For 7 lithium interstitials in crystals that contain oxygen we have calculated the maximum shift of a host atom and defect formation energy with PBEsol, and the runs were done in Quantum ESPRESSO 7.5. The results are tabulated below.

```
crystal    crystal structure                             defect  max. shift of a host atom (Å)  defect formation energy (eV)
NaHO                    Pbcm  Li interstitial, cell of 25 atoms                           1.41                           1.2
K6MgO4                P6_3mc  Li interstitial, cell of 45 atoms                           1.31                           1.1
Ga2CO                   P3m1  Li interstitial, cell of 37 atoms                           1.05                          −0.6
PbTiO3                  P4mm  Li interstitial, cell of 31 atoms                           0.78                          −0.1
HfSiSn2O8               Immm  Li interstitial, cell of 25 atoms                           0.65                           2.6
InCuO2              P6_3/mmc  Li interstitial, cell of 33 atoms                           0.35                          −0.5
Al3InO6                   R3  Li interstitial, cell of 41 atoms                           0.24                           1.0
```

In this table there is no clear relation between maximum shift of a host atom and defect formation energy. The defects are neutral, and their energies are for atoms exchanged with the pure elements.